## Crystals of space group Cm that contain phosphorus: Young's modulus, minimum optical phonon frequency and volume per atom

We run the unnamed code with PBEsol on 12 crystals of space group Cm that contain phosphorus and report their calculated Young's modulus, minimum optical phonon frequency and volume per atom in the table.

| crystal | Young's modulus (GPa) | min. optical phonon at Γ (cm⁻¹) | volume per atom (Å³) |
|---|---|---|---|
| Al2In4Sb3P3 | 71.0 | 28.09 | 27.83 |
| Al3In5As4P4 | 86.1 | 43.02 | 24.65 |
| AlGaIn2AsP3 | 96.8 | 48.30 | 23.31 |
| AlGaIn4P6 | 93.8 | 51.46 | 23.57 |
| GaIn2As2P | 84.4 | 56.17 | 25.28 |
| In5BP6 | 98.6 | 58.17 | 22.44 |
| AlIn2As2P | 83.4 | 58.29 | 25.30 |
| Al3SbAsP | 94.5 | 73.52 | 23.88 |
| AlGaInP3 | 108.1 | 79.42 | 21.88 |
| Ga5BP6 | 150.9 | 86.58 | 18.42 |
| Al5BP6 | 134.4 | 109.49 | 18.74 |
| B4SbAsP2 | 290.6 | 132.06 | 13.52 |

The minimum optical phonon frequency ranges from 28.09 cm⁻¹ for Al2In4Sb3P3 to 132.06 cm⁻¹ for B4SbAsP2. A higher Young's modulus tends to go with a higher minimum optical phonon frequency in this set. An exception is AlGaIn2AsP3, whose Young's modulus of 96.8 GPa is higher than that of AlIn2As2P (83.4 GPa), while its minimum optical phonon frequency, 48.30 cm⁻¹, is lower than that of AlIn2As2P, 58.29 cm⁻¹. In Al5BP6 109.49 cm⁻¹, Ga5BP6 86.58 cm⁻¹, In5BP6 58.17 cm⁻¹, each step down the group lowers the minimum optical phonon frequency.

The calculations do not tell whether each of these crystals can actually be made. Some of them exist only on paper.